## Results for crystals that contain oxygen: mean nearest-neighbour distance, minimum optical phonon frequency and density

The table below lists the mean nearest-neighbour distance, minimum optical phonon frequency and density of 9 crystals that contain oxygen. I calculated all values with HSE12s in the unnamed plane-wave code.

<table>
<tr><th>crystal</th><th>structure</th><th>mean nearest-neighbour distance (Å)</th><th>min. optical phonon at Γ (cm⁻¹)</th><th>density (g/cm³)</th></tr>
<tr><td>RuO2</td><td>rutile</td><td>1.887</td><td>208</td><td>7.301</td></tr>
<tr><td>GeO2</td><td>rutile</td><td>1.861</td><td>181</td><td>6.377</td></tr>
<tr><td>AlGaAu2O4</td><td>R-3m</td><td>1.984</td><td>59</td><td>10.074</td></tr>
<tr><td>AlGaCu2O4</td><td>R-3m</td><td>1.874</td><td>58</td><td>5.781</td></tr>
<tr><td>BaZn3O4</td><td>Cmmm</td><td>2.084</td><td>-74</td><td>5.319</td></tr>
<tr><td>VO2</td><td>rutile</td><td>1.897</td><td>-124</td><td>4.781</td></tr>
<tr><td>VO2</td><td>P4_2/mnm</td><td>1.897</td><td>-124</td><td>4.781</td></tr>
<tr><td>Ti2Pb2O5</td><td>P4/mmm</td><td>2.120</td><td>-171</td><td>7.894</td></tr>
<tr><td>NiAgO2</td><td>R-3m</td><td>1.993</td><td>-1144</td><td>7.144</td></tr>
</table>

Crystals with a larger mean nearest-neighbour distance mostly have a lower minimum optical phonon frequency. I note an exception in AlGaAu2O4 and VO2 (rutile): AlGaAu2O4 has the larger mean nearest-neighbour distance (1.984 Å, against 1.897 Å for VO2 (rutile)), while its minimum optical phonon frequency of 59 cm⁻¹ is higher than the -124 cm⁻¹ of VO2 (rutile). In this table RuO2 has the highest minimum optical phonon frequency, 208 cm⁻¹, and NiAgO2 the lowest, -1144 cm⁻¹.

The phonon frequencies in the table include a negative value. By convention this denotes an imaginary frequency, and an imaginary frequency shows that the structure is not stable as given.